**Volume per atom and density computed for crystals of space group C2/c**

Below are volume per atom and density of 10 crystals of space group C2/c. All values were calculated with PET-MAD-S 1.6 using UPET.

| crystal | volume per atom (Å³) | density (g/cm³) |
|---|---|---|
| Pb3TeSe2 | 31.5 | 7.974 |
| Sn3TeSe2 | 29.2 | 6.084 |
| Ge3TeSe2 | 24.0 | 5.809 |
| Si2Ge | 21.0 | 3.399 |
| Ag2PbO2 | 17.7 | 8.551 |
| BiO2 | 14.2 | 9.366 |
| NaVO3 | 13.8 | 2.930 |
| Ta2O5 | 11.9 | 8.781 |
| InCuW2O8 | 11.6 | 8.014 |
| TiNb2N3 | 10.4 | 7.371 |

Sorting by volume per atom gives no recognizable pattern in density. Density equals the mean atomic mass divided by the volume per atom. With the mass in u and the volume in Å³, multiplying by 1.6605 gives g/cm³. Of all entries, Pb3TeSe2 reaches the largest volume per atom (31.5 Å³), while TiNb2N3 has the smallest (10.4 Å³).